## Degree of spin polarisation near the Fermi level, net spin moment per atom and maximum zone-centre phonon frequency without LO shift for crystals that contain nickel

We calculated the degree of spin polarisation near the Fermi level, net spin moment per atom and maximum zone-centre phonon frequency without LO shift of 9 crystals that contain nickel. The method was r2SCAN, and the program was the unnamed code. The results are in the table.

| crystal | structure | degree of spin polarisation (%) | net moment per atom (μB) | max. phonon at Γ, no LO shift (cm⁻¹) |
|---|---|---|---|---|
| Fe2NiPt5 | I4/mmm | 39.19 | 1.24 | 227.7 |
| MnNi4Ge3 | Im-3m | 0.98 | 0.56 | 261.1 |
| FeNi2 | I4/mmm | 57.13 | 1.41 | 289.2 |
| MnAlNi2 | Heusler | 49.84 | 1.19 | 322.9 |
| CoNiSe2 | R-3m | 64.56 | 0.19 | 329.7 |
| Al4CoNi3 | P4/mmm | 6.45 | 0.16 | 397.4 |
| CoNiS2 | R-3m | 63.57 | 0.20 | 443.8 |
| NiCuO2 | R-3m | 99.97 | 0.25 | 672.6 |
| BaNi3O4 | Cmmm | 99.64 | 0.25 | 1284.6 |

- Degree of spin polarisation near the Fermi level and maximum zone-centre phonon frequency without LO shift tended to rise together. A higher degree of spin polarisation near the Fermi level usually came with a higher maximum zone-centre phonon frequency without LO shift.
- The tendency failed for FeNi2 and Al4CoNi3. FeNi2 had a higher degree of spin polarisation near the Fermi level (57.13 % against 6.45 %). But its maximum zone-centre phonon frequency without LO shift of 289.2 cm⁻¹ was lower than the 397.4 cm⁻¹ of Al4CoNi3.
- Compare NiCuO2 with BaNi3O4. Their degree of spin polarisation near the Fermi level values were close, 99.97 % and 99.64 %. Their maximum zone-centre phonon frequency without LO shift values, 672.6 cm⁻¹ and 1284.6 cm⁻¹, were clearly apart.